# Values of band gaps in crystals of space group C2/c

We computed the band gaps of 6 crystals of space group C2/c at the revTPSS level in VASP, and the table gathers the values. Structural relaxation was carried out separately, with PBEsol, ahead of these calculations. The mean atomic mass in the table is not a calculated quantity. It follows directly from the chemical formula.

| crystal | mean atomic mass (u) | band gap (eV) |
|---|---|---|
| TaAlO4 | 45.32 | 3.3 |
| Pt4B3 | 116.11 | 0.0 |
| Co4B3 | 38.31 | 0.0 |
| RbReN2F2 | 56.28 | 1.2 |
| Ba2ZnO3 | 64.67 | 3.0 |
| CsReN2F2 | 64.19 | 1.2 |

For Ba2ZnO3 and CsReN2F2 the mean atomic mass is nearly the same, 64.67 u and 64.19 u, whereas the band gap differs clearly: 3.0 eV for Ba2ZnO3 and 1.2 eV for CsReN2F2. The mean atomic mass and the band gap do not appear to be related in any systematic way here.